Oxygen vacancies in crystals that contain oxygen: outward shift of the neighbours and maximum gap near the Fermi level

This table contains 8 oxygen vacancies in crystals that contain oxygen with their outward shift of the neighbours and maximum gap near the Fermi level, calculated with r2SCAN in the unnamed plane-wave code.

<table>
<tr><th>crystal</th><th>crystal structure</th><th>defect</th><th>mean outward shift of neighbours (Å)</th><th>max. gap near the Fermi level (eV)</th></tr>
<tr><td>NaCu7O4</td><td>C2/m</td><td>O vacancy (3-fold site), cell of 23 atoms</td><td>−0.201</td><td>1.1</td></tr>
<tr><td>ThSO</td><td>P4/nmm</td><td>O vacancy, cell of 23 atoms</td><td>0.047</td><td>1.2</td></tr>
<tr><td>MgZnO2</td><td>C2/m</td><td>O vacancy (next to 4 Mg and 2 Zn), cell of 23 atoms</td><td>−0.038</td><td>1.8</td></tr>
<tr><td>ZrO2</td><td>Pca2_1</td><td>O vacancy (4-fold site), cell of 23 atoms</td><td>0.000</td><td>2.5</td></tr>
<tr><td>YNbO4</td><td>C2/c</td><td>O vacancy (3-fold site), cell of 23 atoms</td><td>−0.121</td><td>2.9</td></tr>
<tr><td>Ge2SnO6</td><td>C2</td><td>O vacancy (site 3 of 3), cell of 35 atoms</td><td>−0.242</td><td>3.1</td></tr>
<tr><td>LiHO</td><td>–</td><td>O vacancy, sheet, cell of 23 atoms</td><td>−1.023</td><td>4.0</td></tr>
<tr><td>Si2GeO6</td><td>C2</td><td>O vacancy (site 2 of 3), cell of 35 atoms</td><td>−0.281</td><td>5.4</td></tr>
</table>

The largest value of maximum gap near the Fermi level belongs to the O vacancy in Si2GeO6 (5.4 eV), the smallest to the O vacancy in NaCu7O4 (1.1 eV). A larger outward shift of the neighbours mostly goes with a smaller maximum gap near the Fermi level. The O vacancy in ZrO2 and the O vacancy in NaCu7O4 do not follow this tendency. The outward shift of the neighbours of the O vacancy in ZrO2 is larger (0.000 Å vs. −0.201 Å), yet its maximum gap near the Fermi level is larger than that of the O vacancy in NaCu7O4 (2.5 eV vs. 1.1 eV).